# Crystals that contain vanadium: minimum optical phonon frequency and net spin moment per atom

Below are the minimum optical phonon frequency and net spin moment per atom of 10 crystals that contain vanadium. All values come from calculations with r2SCAN in the unnamed code.

```
crystal,structure,min. optical phonon at Γ (cm⁻¹),net moment per atom (μB)
Ca2VO4,I4/mmm,137,0.14
Sr2VO4,I4/mmm,126,0.14
VSnO4,Pmn2_1,-255,0.17
VO2,P4_2/mnm,-293,0.33
NbVO4,Pmn2_1,34,0.33
VO2,rutile,-292,0.33
VAlCo2,Heusler,239,0.50
V2S5,C2/c,107,0.57
V2Zn5Al,C222,69,0.63
V2Zn5In,C222,57,0.63
```

The minimum optical phonon frequency ranges from -293 cm⁻¹ for VO2 (P4_2/mnm) to 239 cm⁻¹ for VAlCo2. The net spin moment per atom gives no clear indication of the minimum optical phonon frequency here. Averaged over the 6 crystals that contain oxygen, the minimum optical phonon frequency comes to -90 cm⁻¹. For the others the mean is 118 cm⁻¹.

In the table below, a negative frequency denotes an imaginary phonon frequency. Such a value means that the structure is not stable in this form.